For 12 crystals that contain aluminium, we calculated the band gap, mean nearest-neighbour distance and effective electron mass with PBEsol+D3(BJ), using SIESTA 5.4.2, and collect the results in the following table. The column with the mean atomic mass contains no calculated values. These follow from the formula of each crystal.

```
crystal       structure  band gap (eV)  mean atomic mass (u)  mean nearest-neighbour distance (Å)  electron mass (mₑ)
Al3In2Sb2As3         Cm            0.8                  77.9                                2.531                0.07
Al4InSb2As3          Cm            1.1                  69.1                                2.506                0.36
AlIn2As2P          Imm2            0.7                  72.9                                2.505                0.06
Al7Sb4P3           Imm2            0.6                  54.9                                2.501                0.28
Ga3AlAs4          I-42m            1.0                  67.0                                2.443                0.06
Al2SeS               Cm            1.0                  41.2                                2.355                0.42
Al4GaAs3N2        I-4m2            1.0                  43.0                                2.210                0.18
Al3GaIn2N6           Cm            1.6                  38.7                                1.937                0.19
Ga3AlN4           I-42m            2.5                  36.5                                1.908                0.22
Zn2Al3InO8           Cm            2.3                  32.5                                1.906                0.29
LuAlGa2O6            Cm            2.7                  43.7                                1.865                0.31
AlGa2InO6            Cm            2.2                  37.7                                1.863                0.24
```

Among the crystals in the table, Al3In2Sb2As3 has the largest mean nearest-neighbour distance (2.531 Å) and AlGa2InO6 has the smallest mean nearest-neighbour distance (1.863 Å). Looking down the table, one sees that the mean nearest-neighbour distance mostly follows the mean atomic mass: crystals with a higher mean atomic mass usually have a larger mean nearest-neighbour distance. LuAlGa2O6 is an exception to this trend: its mean atomic mass is higher than that of Al3GaIn2N6 (43.7 u against 38.7 u), yet its mean nearest-neighbour distance is smaller (1.865 Å against 1.937 Å).

Band gaps calculated with PBEsol+D3(BJ) are usually smaller than measured ones.